Here 11 point defects in crystals that contain scandium appear with their substitution energy and distance to the site's neighbours, each computed with PBE using VASP.

```json
[
  {"crystal": "ScIn3O6", "crystal structure": "R3", "defect": "Ga-doped, cell of 30 atoms", "substitution energy (eV)": -0.39, "mean distance to neighbours (Å)": 2.08},
  {"crystal": "Sc2Si2O7", "crystal structure": "C2/m", "defect": "Hf-doped, cell of 33 atoms", "substitution energy (eV)": 1.95, "mean distance to neighbours (Å)": 2.10},
  {"crystal": "ScAlGaN3", "crystal structure": "P3m1", "defect": "Cd-doped, cell of 36 atoms", "substitution energy (eV)": 3.36, "mean distance to neighbours (Å)": 2.24},
  {"crystal": "Sc3In2N5", "crystal structure": "C2/m", "defect": "Zr-doped, cell of 30 atoms", "substitution energy (eV)": 0.84, "mean distance to neighbours (Å)": 2.26},
  {"crystal": "YSc2N3", "crystal structure": "P-3m1", "defect": "O-doped, cell of 36 atoms", "substitution energy (eV)": -3.22, "mean distance to neighbours (Å)": 2.35},
  {"crystal": "Sc5InN6", "crystal structure": "P2/m", "defect": "S-doped, cell of 24 atoms", "substitution energy (eV)": 1.11, "mean distance to neighbours (Å)": 2.47},
  {"crystal": "Sc2MnSe4", "crystal structure": "I4_1/amd", "defect": "Cr-doped, cell of 28 atoms", "substitution energy (eV)": 0.88, "mean distance to neighbours (Å)": 2.52},
  {"crystal": "YSc4N5", "crystal structure": "R-3m", "defect": "Si-doped, cell of 30 atoms", "substitution energy (eV)": 5.91, "mean distance to neighbours (Å)": 2.52},
  {"crystal": "Sc4Ir7Si6", "crystal structure": "Im-3m", "defect": "Al-doped, cell of 34 atoms", "substitution energy (eV)": 0.46, "mean distance to neighbours (Å)": 2.59},
  {"crystal": "ScNbIr6B", "crystal structure": "F-43m", "defect": "Ta-doped, cell of 36 atoms", "substitution energy (eV)": -0.23, "mean distance to neighbours (Å)": 2.84},
  {"crystal": "Rb2Sc2Bi2S", "crystal structure": "I4/mmm", "defect": "Sb-doped, cell of 35 atoms", "substitution energy (eV)": -0.28, "mean distance to neighbours (Å)": 3.11}
]
```

Across these crystals, the distance to the site's neighbours does not follow the substitution energy in any clear way. The defect energies are for neutral defects, with atoms exchanged with the pure elements.